Crystals of space group Fm-3m that contain tungsten: longitudinal speed of sound, lattice parameter a and shear modulus

The table lists the longitudinal speed of sound, lattice parameter a and shear modulus of 9 crystals of space group Fm-3m that contain tungsten, calculated with PET-OMAD-S in UPET.

| crystal | longitudinal speed of sound (km/s) | a (Å) | shear modulus (GPa) |
|---|---|---|---|
| RbW2O6 | 7.174 | 7.7692 | 134 |
| RbKW2O6 | 6.825 | 7.8816 | 124 |
| W3Mo | 5.040 | 6.2980 | 113 |
| CrW3 | 4.974 | 6.1734 | 106 |
| VW3 | 4.894 | 6.2199 | 100 |
| NbW3 | 4.835 | 6.3622 | 98 |
| Ca2ZnWO6 | 6.106 | 7.8246 | 51 |
| KW3 | 3.942 | 6.4967 | 37 |
| V3W | 4.805 | 6.0170 | 31 |

Of all entries, RbW2O6 has the highest longitudinal speed of sound, at 7.174 km/s, and KW3 the lowest longitudinal speed of sound, at 3.942 km/s. The longitudinal speed of sound and the shear modulus tend to rise together: a higher longitudinal speed of sound usually comes with a higher shear modulus. The tendency does not hold for Ca2ZnWO6 and CrW3. Although Ca2ZnWO6 has a higher longitudinal speed of sound (6.106 km/s against 4.974 km/s), its shear modulus is lower than that of CrW3 (51 GPa against 106 GPa). If we average over the 3 crystals that contain oxygen, we obtain a longitudinal speed of sound of 6.702 km/s. The remaining crystals give 4.748 km/s. With 4.835 km/s and 4.805 km/s, NbW3 and V3W almost match in longitudinal speed of sound, yet they reach a shear modulus of 98 GPa and 31 GPa.